### Crystals of space group P31m: density and lattice parameter a

Calculations with HSE06 in the unnamed code provide the density and lattice parameter a of the 10 crystals of space group P31m gathered in the table below. Unlike the other columns, the mean atomic mass requires no calculation of this kind, since it is fixed by the formula alone.

| crystal | density (g/cm³) | mean atomic mass (u) | a (Å) |
|---|---|---|---|
| Li2Al3AgTe6 | 5.046 | 80.69 | 7.016 |
| Ga6As5N | 5.451 | 67.25 | 6.689 |
| Si6Ge5C | 3.966 | 45.31 | 6.509 |
| Sc6AsN5 | 3.638 | 34.56 | 6.337 |
| AlGa2Ag3S6 | 5.025 | 56.87 | 6.163 |
| Hf5NbC3 | 11.714 | 113.49 | 5.643 |
| Si6GeC5 | 3.563 | 25.10 | 5.547 |
| Ta5NbC3 | 13.863 | 114.85 | 5.380 |
| Ti5NbC3 | 5.165 | 40.92 | 5.277 |
| NbV5C3 | 6.375 | 42.63 | 5.026 |

The highest density in the table belongs to Ta5NbC3 and the lowest to Si6GeC5, the two values being 13.863 g/cm³ and 3.563 g/cm³. The density broadly follows the mean atomic mass, so that crystals whose mean atomic mass is higher tend to have a density that is higher too. Compare Li2Al3AgTe6 and NbV5C3. Although the mean atomic mass of Li2Al3AgTe6 is higher (80.69 u against 42.63 u), its density (5.046 g/cm³) is lower than the 6.375 g/cm³ of NbV5C3. That Li2Al3AgTe6 is less dense than NbV5C3 despite its heavier atoms follows from the room those atoms occupy. The volume per atom is 26.6 Å³ for Li2Al3AgTe6, compared with 11.1 Å³ for NbV5C3, and because density equals mean atomic mass over volume per atom, this is the whole reason. Among the 4 crystals that contain niobium, the density is 9.279 g/cm³ on average, while the remaining crystals give a mean of 4.448 g/cm³.